The minimum optical phonon frequency and formation energy of 12 crystals of space group P4/mmm were computed with VASP 6.6.1, using PBE, and are shown in the following table.

```
crystal,min. optical phonon at Γ (cm⁻¹),formation energy (eV/atom)
TaCu,155.7,0.134
MnCrTe2,47.2,-0.014
FeNi,201.0,-0.065
Ga2Fe,86.8,-0.105
CrAlNi6,137.1,-0.228
TiRu2Mo,127.0,-0.268
Zn2GaNi3,108.0,-0.293
Na2CaIN,61.7,-0.623
LiCuI2,-53.4,-0.641
NaLiSc2Te4,22.0,-1.030
LiCuCl2,14.4,-1.040
NaLaZr2O6,-95.1,-3.173
```

On the whole, a higher formation energy goes together with a higher minimum optical phonon frequency in this table. One exception is MnCrTe2. Its formation energy is higher than that of TiRu2Mo (-0.014 eV/atom against -0.268 eV/atom), and still its minimum optical phonon frequency, at 47.2 cm⁻¹, is lower than that of TiRu2Mo, at 127.0 cm⁻¹. The 3 crystals that contain sodium have a mean formation energy of -1.609 eV/atom. For the others, the mean is -0.280 eV/atom. Of the crystals in the table, TaCu has the highest formation energy (0.134 eV/atom) and NaLaZr2O6 the lowest (-3.173 eV/atom). Negative entries in the table of phonon frequencies are imaginary frequencies written with a minus sign. Where such an entry appears, the structure is not stable in the form given.